### Calculated volume per atom, formation energy and maximum atomic spin moment of crystals that contain silicon

Listed below are the volume per atom, formation energy and maximum atomic spin moment of 15 crystals that contain silicon, as calculated with PBE in VASP 6.6.1.

\begin{tabular}{lrrrr}
\hline
crystal & structure & volume per atom (Å³) & formation energy (eV/atom) & max. spin moment of an atom (μB) \\
\hline
Hf18Co5SiSn3 & Pm & 19.66 & -0.36 & 0.0 \\
Mg3MnAl9Si5 & P-62m & 16.84 & -0.09 & 0.0 \\
LaYMn4Si4 & P4/mmm & 16.37 & -0.58 & 1.9 \\
Mn2CuSi4 & Cmcm & 11.97 & -0.14 & 0.9 \\
CoSi & Pnma & 11.63 & -0.53 & 0.3 \\
MnW4Si & P4/mcc & 14.69 & -0.02 & 0.7 \\
Y3Mn2Si3 & Cmcm & 19.27 & -0.65 & 2.8 \\
Na6MnSi3P & P6\_3mc & 24.42 & 0.09 & 1.1 \\
Mn6AlSi & Pm-3 & 11.22 & -0.18 & 0.5 \\
Ti4FeSiB & Cmc2\_1 & 13.48 & -0.39 & 0.7 \\
VPdSi & P-62m & 14.27 & -0.47 & 1.1 \\
Na3Al9FeSi5 & P-62m & 17.59 & -0.07 & 0.0 \\
Zr18FeCo4Si4 & Pm & 19.07 & -0.42 & 1.6 \\
Ta2Nb2Co4Si7 & I4/mmm & 13.11 & -0.66 & 0.0 \\
Ca2Co3Si4 & Ibam & 16.24 & -0.51 & 0.0 \\
\hline
\end{tabular}

No clear relation between volume per atom and formation energy is apparent in this table. Averaged over the 3 crystals that contain aluminium, the formation energy is -0.11 eV/atom. For the other crystals, the average is -0.39 eV/atom. The formation energy is highest for Na6MnSi3P (0.09 eV/atom) and lowest for Ta2Nb2Co4Si7 (-0.66 eV/atom).